Table: minimum direct gap and density of crystals that contain oxygen

We calculated minimum direct gap and density for 14 crystals that contain oxygen. The method was r2SCAN+D4 and the program was the unnamed code. The results are collected in the table below.

| crystal | structure | minimum direct gap (eV) | density (g/cm³) |
|---|---|---|---|
| Ba4Cu2S3O3 | Cm | 0.37 | 5.3 |
| H3C4S2NO | P-1 | 1.37 | 1.8 |
| Ag2SO4 | Fddd | 1.96 | 5.5 |
| Cu2SO4 | Fddd | 1.66 | 4.3 |
| ZnO | R3m | 1.22 | 5.8 |
| Ba2Cu2O3 | C2/m | 2.40 | 5.1 |
| LaCuO2 | R-3m | 2.75 | 5.4 |
| Ag2O3 | Fdd2 | 0.89 | 7.1 |
| AlCuO2 | R-3m | 1.46 | 5.6 |
| MgZn4O5 | C2/m | 2.46 | 6.4 |
| SrZn2O3 | Immm | 2.57 | 6.0 |
| Zn2GaIn3O8 | R-3m | 2.13 | 6.6 |
| AlGa3O6 | R3 | 4.47 | 5.9 |
| Ba2Sr2P2O | I4/mmm | 0.92 | 4.4 |

Knowing the density of a crystal here tells us little about its minimum direct gap. The two are not clearly related.